Crystals that contain germanium: minimum direct gaps

LDA calculations in CP2K give the minimum direct gaps of the 8 crystals that contain germanium listed here. The structures were relaxed beforehand with PBE. The mean atomic mass needs no calculation beyond the formula.

| crystal | structure | mean atomic mass (u) | minimum direct gap (eV) |
|---|---|---|---|
| Mg2SiGeN4 | Pc | 25.67 | 3.518 |
| SiGeO4 | C222_1 | 27.45 | 4.181 |
| Si2GeSnO8 | C2 | 31.29 | 3.162 |
| MgZn2GeO4 | Cm | 36.46 | 1.860 |
| CsRbGeF6 | F-43m | 45.00 | 5.734 |
| ZnCdGe2O4 | Pm | 48.38 | 0.840 |
| SiGe | zinc blende | 50.36 | 1.357 |
| ZrGeTe4 | Cmc2_1 | 112.38 | 0.492 |

A larger minimum direct gap tends to go with a lower mean atomic mass. One exception is CsRbGeF6. Its minimum direct gap is larger than that of Mg2SiGeN4, 5.734 eV against 3.518 eV, but its mean atomic mass is higher, 45.00 u against 25.67 u. CsRbGeF6 has the largest minimum direct gap, 5.734 eV, and ZrGeTe4 the smallest, 0.492 eV.